### Calculated bulk modulus and mean nearest-neighbour distance of crystals of two elements

For a first look at crystals of two elements, the table shows the bulk modulus and mean nearest-neighbour distance of 10 of them, as calculated with LDA in CP2K 2026.2.

```
crystal    structure  bulk modulus (GPa)  mean nearest-neighbour distance (Å)
Cu2O           Pn-3m              140.52                                1.820
TiS3          P2_1/m               49.00                                2.233
Si7Ge           Pmm2               94.19                                2.336
SiGe     zinc blende               85.80                                2.373
Sn3P4         P6_3/m               44.53                                2.490
GeSn3           P2/m               49.56                                2.630
SeS           P4/mmm               93.23                                2.650
ZrSe2           Pa-3               93.76                                2.674
AlAg           P-6m2              106.69                                2.754
CaPb3     Cu3Au type               48.05                                3.376
```

The mean nearest-neighbour distance runs from 1.820 Å for Cu2O up to 3.376 Å for CaPb3. In this table, the bulk modulus and the mean nearest-neighbour distance are not related in any clear way. For TiS3, the bulk modulus is 49.00 GPa and the mean nearest-neighbour distance is 2.233 Å. For CaPb3, the bulk modulus is close at 48.05 GPa, but the mean nearest-neighbour distance is clearly different at 3.376 Å.